## Computed band gaps across crystals that contain cadmium

This table covers 10 crystals that contain cadmium. Their band gaps come from r2SCAN+SOC calculations run in the unnamed code. The geometries used here were relaxed with PBEsol in an earlier step. No calculation enters the mean atomic mass, which the formula alone fixes.

```
crystal,band gap (eV),mean atomic mass (u)
CdSi4 (Fmmm),0.000,45
CdCu3O4 (Pm),0.000,46
Zn3Cd3SeS5 (Pmm2),0.000,64
MgCdSe2 (P3m1),1.852,74
ZnCdSe2 (R3m),1.132,84
ZnCdSe2 (P3m1),1.181,84
CdHgO2 (P4/mmm),0.000,86
ZnCdTe2 (R3m),1.029,108
CdPbSe2 (P3m1),1.025,119
Cd4Sn3Pb (I-42m),0.000,127
```

In this table, the mean atomic mass and the band gap show no clear relation.